Work function and density of states near the Fermi level in films with (11-20) faces

For 13 films with (11-20) faces I give here the work function and density of states near the Fermi level. The values come from my own calculations with PBE, run in GPAW.

```
crystal           crystal structure                   film  work function (eV)  DOS within 0.2 eV of the Fermi level (states/eV per atom)
Si3GeSnC3(11-20)               P3m1                  5.1 Å                 4.5                                                      0.249
HfAl(11-20)                 WC type                 10.7 Å                 3.3                                                      0.641
Ti2GaAs3(11-20)               P-6m2                  7.2 Å                 4.8                                                      0.478
HfTaN2(11-20)                 P-6m2                  7.6 Å                 4.1                                                      0.541
Ta2WN3(11-20)                     –  9 Å, W at the surface                 4.8                                                      0.479
NiTe2(11-20)              CdI2 type                  5.8 Å                 4.7                                                      0.758
CaV2As2(11-20)                P-3m1                  7.9 Å                 3.7                                                      0.749
Si3C(11-20)                     R3m                  6.8 Å                 4.8                                                      0.266
Al4CoRu(11-20)                 R-3m                  6.1 Å                 4.4                                                      0.527
TiMoN2(11-20)                 P-6m2                  8.7 Å                 4.0                                                      0.678
InCu2Sb(11-20)                P-6m2                 10.5 Å                 4.4                                                      0.433
TaCu(11-20)                 WC type                  9.8 Å                 3.7                                                      0.820
Ti2C(11-20)                    R-3m                  7.7 Å                 3.1                                                      1.051
```

No crystal here exceeds the density of states near the Fermi level of Ti2C(11-20), which is 1.051 states/eV per atom, and none falls below that of Si3GeSnC3(11-20), which is 0.249 states/eV per atom. On the whole, the density of states near the Fermi level is lower where the work function is larger. The density of states near the Fermi level of NiTe2(11-20) is higher than that of HfTaN2(11-20) (0.758 states/eV per atom against 0.541 states/eV per atom), even though NiTe2(11-20) has the larger work function (4.7 eV against 4.1 eV).